# A table of substitution energy and maximum gap near the Fermi level for point defects in crystals that contain antimony

All the values in the table below come from calculations, not measurements: PBE in the unnamed code was used to work out the substitution energy and maximum gap near the Fermi level of 15 point defects in crystals that contain antimony.

| crystal | crystal structure | defect | substitution energy (eV) | max. gap near the Fermi level (eV) |
|---|---|---|---|---|
| SrLiSbS3 | P2_1/c | Ni-doped, cell of 24 atoms | 2.632 | 0.29 |
| KSbSe2 | P2/c | Bi-doped, cell of 32 atoms | 2.080 | 0.50 |
| Al4SbAsP2 | Pm | Sn-doped, cell of 32 atoms | 2.051 | 0.35 |
| Ti4Co4SbAs3 | P-43m | Ta-doped, cell of 24 atoms | 1.564 | 1.19 |
| BSb | zinc blende | Si-doped, cell of 32 atoms | 1.199 | 0.38 |
| Bi3SbTe6 | – | Mn-doped, sheet, cell of 20 atoms | 0.660 | 0.45 |
| Al2InSb3 | Cm | Zn-doped, cell of 24 atoms | 0.517 | 0.47 |
| Al4SbAs2P | P-42m | Se-doped, cell of 32 atoms | 0.464 | 0.57 |
| Na3SbSeS3 | R3m | Sn-doped, cell of 32 atoms | 0.337 | 1.58 |
| GeSb2Te4 | R3m | I-doped, cell of 28 atoms | 0.256 | 0.23 |
| Bi2Sb2As2Te7Se2 | – | I-doped, sheet, cell of 30 atoms | 0.248 | 0.35 |
| Ag3SbS3 | R3c | Sn-doped, cell of 42 atoms | 0.104 | 0.87 |
| Sb4Te4SeS | P1 | I-doped, cell of 30 atoms | 0.050 | 0.53 |
| Al4In4Sb3AsP4 | R3m | Mg-doped, cell of 32 atoms | -0.060 | 0.26 |
| ZnSb2O4 | P4_2/mbc | Al-doped, cell of 28 atoms | -2.666 | 2.21 |

The highest substitution energy in this table is that of Ni-doped SrLiSbS3, 2.632 eV, while the lowest is that of Al-doped ZnSb2O4, -2.666 eV. If you compare the maximum gap near the Fermi level with the substitution energy, you will not find any clear pattern here. We treat the defects as neutral, and the energies assume that atoms are exchanged with the pure elements.